We calculated elastic constant C11, transverse speed of sound, volume per atom and density for 20 crystals of three elements with PBEsol in VASP 6.6.1, and the results are collected in the table below.

\begin{tabular}{lrrrrr}
\hline
crystal & structure & C11 (GPa) & transverse speed of sound (km/s) & volume per atom (Å³) & density (g/cm³) \\
\hline
Ca2LiGa & Heusler & 50.5 & 3.0 & 25.323 & 2.571 \\
Al2SbAs & R3m & 109.6 & 2.9 & 26.051 & 3.994 \\
Si5CN8 & F-43m & 585.4 & 7.4 & 7.746 & 4.050 \\
MgTi2O4 & spinel & 243.5 & 3.8 & 10.700 & 4.080 \\
LiNbO3 & R3c & 202.1 & 3.8 & 10.507 & 4.673 \\
GaInAs2 & R3m & 105.8 & 2.4 & 25.466 & 5.451 \\
Cd3HgS4 & P-43m & 73.9 & 1.7 & 24.976 & 5.535 \\
Ge4TeSe3 & R3m & 108.0 & 2.3 & 23.142 & 5.875 \\
Ga2BiP & I-42d & 92.3 & 2.3 & 25.069 & 6.283 \\
TlCuS2 & P-4m2 & 105.2 & 1.9 & 21.810 & 6.320 \\
Al2InBi3 & P3m1 & 67.6 & 1.7 & 33.947 & 6.487 \\
CdGeN2 & R3m & 174.4 & 2.6 & 13.503 & 6.550 \\
CdHg2S3 & I-4m2 & 88.8 & 1.6 & 25.283 & 6.675 \\
LuAlO3 & R3m & 275.5 & 3.4 & 11.318 & 7.334 \\
LuTeF & R-3m & 109.0 & 1.9 & 22.551 & 7.893 \\
Nb2Mo3N5 & P-6m2 & 633.1 & 4.8 & 10.206 & 8.846 \\
LuNi2Ge2 & I4/mmm & 198.7 & 2.2 & 15.215 & 9.552 \\
PbBiO3 & cubic perovskite & 231.3 & 2.3 & 16.054 & 9.602 \\
HfZn2Ge & P4/mmm & 203.7 & 2.4 & 15.805 & 10.031 \\
Hf3NbB8 & P6/mmm & 618.4 & 4.8 & 9.559 & 10.349 \\
\hline
\end{tabular}

For elastic constant C11, the range runs from 50.5 GPa for Ca2LiGa up to 633.1 GPa for Nb2Mo3N5. Sorting by elastic constant C11 mostly sorts by volume per atom in reverse: crystals with a higher elastic constant C11 generally show a smaller volume per atom. Al2SbAs and Cd3HgS4 are a case where it does not hold. Al2SbAs has 109.6 GPa for elastic constant C11 and Cd3HgS4 has 73.9 GPa, yet the volume per atom of Al2SbAs is larger, at 26.051 Å³ against 24.976 Å³. Averaged over the 3 crystals that contain niobium, the elastic constant C11 is 484.5 GPa. The others average 166.1 GPa.